**Ionisation energy and mean nearest-neighbour distance of films with (001) faces: calculated values**

This table gives calculated values of the ionisation energy and mean nearest-neighbour distance for 18 films with (001) faces. The calculations used PBE and were carried out in CP2K.

| crystal | crystal structure | film | ionisation energy (eV) | mean nearest-neighbour distance (Å) |
|---|---|---|---|---|
| GeO2(001) | P4_2/mnm | 5.8 Å | 8.2 | 1.831 |
| ZrSiO4(001) | I4_1/a | 13.3 Å | 7.5 | 1.746 |
| CaMoO4(001) | I4_1/a | 11.6 Å | 7.5 | 1.898 |
| HfGeO4(001) | I4_1/a | 10.4 Å | 7.5 | 1.851 |
| BiVO4(001) | I4_1/a | 11.8 Å | 7.3 | 1.839 |
| YNbO4(001) | P2/c | 10.5 Å | 7.2 | 1.959 |
| TiO2(001) | C2/m | 12.5 Å | 7.0 | 1.866 |
| ZrHfO4(001) | P2_1/c | 10.7 Å | 6.5 | 2.013 |
| Ca3Pb2Br10(001) | – | 11 Å, Pb at the surface | 6.2 | 2.888 |
| HfO2(001) | I4_1/amd | 13.1 Å | 5.9 | 2.057 |
| RbF(001) | rock salt | 23.0 Å | 5.6 | 2.843 |
| PtSnS(001) | P2_13 | 9.2 Å | 5.2 | 2.436 |
| Hg(001) | bcc | 9.4 Å | 5.1 | 3.504 |
| ZrO2(001) | rutile | 4.8 Å | 4.7 | 2.020 |
| ScN(001) | rock salt | 8.9 Å | 3.6 | 2.192 |
| SrO(001) | rock salt | 15.6 Å | 3.5 | 2.560 |
| Sc2AlN3(001) | Immm | 9.2 Å | 3.3 | 2.059 |
| BaSiN2(001) | Cmce | 7.6 Å | 2.9 | 1.960 |

A larger mean nearest-neighbour distance is, for the most part, accompanied by a lower ionisation energy. A counterexample is provided by Ca3Pb2Br10(001) and BaSiN2(001). With a mean nearest-neighbour distance of 2.888 Å, Ca3Pb2Br10(001) exceeds the 1.960 Å of BaSiN2(001) in this respect, yet its ionisation energy is higher: 6.2 eV, as opposed to 2.9 eV for BaSiN2(001). Taken as a group, the 3 crystals that contain nitrogen reach a mean ionisation energy of 3.3 eV. The mean for the rest of the table is 6.3 eV.